The following table gives 15 point defects in crystals that contain arsenic together with their distance to the site's neighbours and change in volume per atom, as obtained from MACE-MPA-0+D3(BJ) calculations run in MACE.

| crystal | crystal structure | defect | mean distance to neighbours (Å) | change in volume (%) |
|---|---|---|---|---|
| TaAs2 | C2/m | 16.7% Nb | 2.83 | −0.2 |
| CdSnAs2 | I-42d | 25% In | 2.66 | 0.5 |
| Al2Ga3As5 | R3m | Cd-doped, cell of 30 atoms | 2.60 | 1.7 |
| As2Se3 | C2/m | S-doped, cell of 30 atoms | 2.52 | −0.5 |
| AlGa2As2P | Pm | Mg-doped, cell of 24 atoms | 2.52 | 1.7 |
| ZnIn2SnAs4 | I-42m | Ga-doped, cell of 32 atoms | 2.50 | 0.2 |
| In2AsP | P3m1 | 12.5% Ge | 2.47 | −2.1 |
| Al5InAs6 | Cm | 10% Zn | 2.47 | 1.0 |
| Ga2AsP | R3m | 14.3% S | 2.47 | 0.1 |
| PtAs2 | Pa-3 | 12.5% S | 2.45 | −0.8 |
| GaAlAs2 | R3m | Ge-doped, cell of 28 atoms | 2.45 | 0.6 |
| Ga4Sb2AsP | Pm | Si-doped, cell of 32 atoms | 2.39 | 0.2 |
| ZnCdAsI | R3m | Cu-doped, cell of 28 atoms | 2.32 | −0.4 |
| B3AsP2 | Pmm2 | Ge-doped, cell of 24 atoms | 2.25 | 5.0 |
| VAsO5 | Pmn2_1 | P-doped, cell of 28 atoms | 1.69 | −1.1 |

At one end of the range is Ge-doped B3AsP2, whose change in volume per atom is largest in the table at 5.0 %, and at the other end is In2AsP with 12.5% Ge, whose change in volume per atom is smallest, at −2.1 %. If you compare the distance to the site's neighbours with the change in volume per atom crystal by crystal, no clear trend appears.